**Computed volume per atom and net spin moment per atom of selected crystals that contain tantalum**

Values of volume per atom and net spin moment per atom were computed with optB88-vdW in SIESTA 5.4.2 for 7 crystals that contain tantalum. They are listed below. Calculations of this kind do not show whether all of these crystals can be made. Some of them exist only on paper.

| crystal | volume per atom (Å³) | net moment per atom (μB) |
|---|---|---|
| TiTaN2O (Fmmm) | 11.6 | 0.20 |
| Ta5CrC6 (C2/m) | 11.0 | 0.17 |
| TaNbV2O8 (C2/m) | 11.1 | 0.32 |
| TiTaNbVO8 (Pmm2) | 18.3 | 0.21 |
| Ba2TaRuO6 (P4/mmm) | 13.7 | 0.08 |
| Ti2TaNbO8 (Immm) | 11.3 | 0.07 |
| TiTaO4 (Cmmm) | 11.3 | 0.10 |

With 0.32 μB, TaNbV2O8 has the largest net spin moment per atom in the table, while Ti2TaNbO8 has the smallest, 0.07 μB. The values show no clear connection between net spin moment per atom and volume per atom.